Listed here are 8 crystals that contain chromium together with their densities, as calculated in VASP at the PBEsol level. The mean atomic mass column is derived from the formula, not from the calculations. Some of the crystals here exist only on paper, and calculations of this sort cannot show which of them can be made.

```
crystal             density (g/cm³)  mean atomic mass (u)
Zr2Cr2ReW (C2/m)               11.3                   109
NbCr2Ga (Ama2)                  8.3                    67
TiCr3Mo4N8 (P3m1)               8.0                    44
Cr2GaAs (P2_1)                  7.9                    62
Ti3CrC2 (P6_3/mmc)              5.2                    37
NbCrB7C (Pm)                    4.9                    23
Cr2FeS4 (spinel)                4.2                    41
Li4CrMoO8 (Amm2)                3.2                    22
```

The highest density here belongs to Zr2Cr2ReW (11.3 g/cm³), and the lowest to Li4CrMoO8 (3.2 g/cm³). As a rule, though not always, a higher density comes with a higher mean atomic mass.

Compare TiCr3Mo4N8 and Cr2GaAs: the density is higher for TiCr3Mo4N8 (8.0 g/cm³ as opposed to 7.9 g/cm³), yet the mean atomic mass of TiCr3Mo4N8 is lower, at 44 u against 62 u. To obtain the density, divide the mean atomic mass by the volume per atom. If these are in u and Å³, multiply by 1.6605 to express it in g/cm³.